# On the Debye temperature and Young's modulus of crystals of space group P4/mmm

For 14 crystals of space group P4/mmm, the Debye temperature and Young's modulus were calculated with r2SCAN using the unnamed plane-wave code, and the results are given in the following table.

| crystal | elastic Debye temperature (K) | Young's modulus (GPa) |
|---|---|---|
| ZnPt | 299.9 | 192.66 |
| TaNb2Ru3 | 311.4 | 175.24 |
| Cd2SO | 330.5 | 114.47 |
| KLaSn2O6 | 540.6 | 240.65 |
| ZrSF2 | 447.3 | 113.87 |
| Ta2SiC | 447.3 | 319.14 |
| TaNbV2C4 | 761.5 | 528.88 |
| ZnCdO2 | 418.4 | 161.47 |
| RhRu | 547.2 | 483.61 |
| Sc2AlCo | 436.9 | 123.09 |
| GaRh5P | 401.6 | 234.09 |
| WMoO6 | 662.4 | 331.91 |
| SrCaS2 | 392.3 | 93.79 |
| ZnFe2Co4Si | 543.5 | 282.08 |

The highest Young's modulus in the table was that of TaNbV2C4 (528.88 GPa), and the lowest was that of SrCaS2 (93.79 GPa). A higher Debye temperature was usually found in the crystals whose Young's modulus was higher. Compared with ZrSF2, ZnPt had a higher Young's modulus, 192.66 GPa against 113.87 GPa, and yet a lower Debye temperature, 299.9 K against 447.3 K, contrary to the tendency. A mean Young's modulus of 107.38 GPa was found for the 3 crystals that contain sulfur, against 279.35 GPa for the rest.